Bulk modulus, minimum optical phonon frequency, elastic constant C11 and elastic constant C13 for a set of crystals of space group R-3m that contain chlorine

Listed: bulk modulus, minimum optical phonon frequency, elastic constant C11 and elastic constant C13 of 6 crystals of space group R-3m that contain chlorine, computed with rVV10 in the unnamed plane-wave code.

```
crystal	bulk modulus (GPa)	min. optical phonon at Γ (cm⁻¹)	C11 (GPa)	C13 (GPa)
La2SeCl2F2	44.3	54.69	126.69	21.2
NiCl2	32.5	160.33	96.00	12.4
ZnCl2	28.4	113.92	73.70	11.2
CoCl2	29.1	151.43	70.48	12.6
MnCl2	26.1	132.68	65.06	12.5
CdCl2	25.0	126.19	56.26	14.2
```

The elastic constant C11 ranges from 56.26 GPa for CdCl2 to 126.69 GPa for La2SeCl2F2. Where the bulk modulus is higher, the elastic constant C11 is usually higher as well. Compare CoCl2 (bulk modulus 29.1 GPa, elastic constant C11 70.48 GPa) with ZnCl2 (bulk modulus 28.4 GPa, elastic constant C11 73.70 GPa). CoCl2 has the higher bulk modulus, yet the lower elastic constant C11.